For 7 yttrium vacancies, the table gives maximum shift of a host atom and outward shift of the neighbours. The values come from SevenNet-0+D3(BJ) calculations that I run in SevenNet 0.13.0.

| crystal | crystal structure | defect | max. shift of a host atom (Å) | mean outward shift of neighbours (Å) |
|---|---|---|---|---|
| La4Y2O9 | C2/m | Y vacancy, cell of 29 atoms | 0.82 | 0.34 |
| YNbO4 | C2/c | Y vacancy, cell of 23 atoms | 0.25 | 0.16 |
| YAuO2 | P6_3/mmc | Y vacancy, cell of 31 atoms | 0.25 | 0.25 |
| YAlO3 | Imma | Y vacancy, cell of 39 atoms | 0.22 | 0.21 |
| YSiTe3 | – | Y vacancy, sheet, cell of 39 atoms | 0.20 | -0.11 |
| Y3Sc4N7 | C2/m | Y vacancy (site 2 of 2), cell of 41 atoms | 0.17 | 0.15 |
| YSc2AlN4 | R3m | Y vacancy, cell of 31 atoms | 0.14 | 0.08 |

Crystals with a larger maximum shift of a host atom mostly have a larger outward shift of the neighbours as well, though not without exception. Against this tendency, the Y vacancy in YNbO4 has a larger maximum shift of a host atom than the Y vacancy in YAlO3 (0.25 Å against 0.22 Å) and yet a smaller outward shift of the neighbours (0.16 Å against 0.21 Å). The mean outward shift of the neighbours is 0.24 Å among the crystals that contain oxygen (there are 4) and 0.04 Å among the others. The outward shift of the neighbours is largest for the Y vacancy in La4Y2O9, at 0.34 Å, and smallest for the Y vacancy in YSiTe3, at -0.11 Å.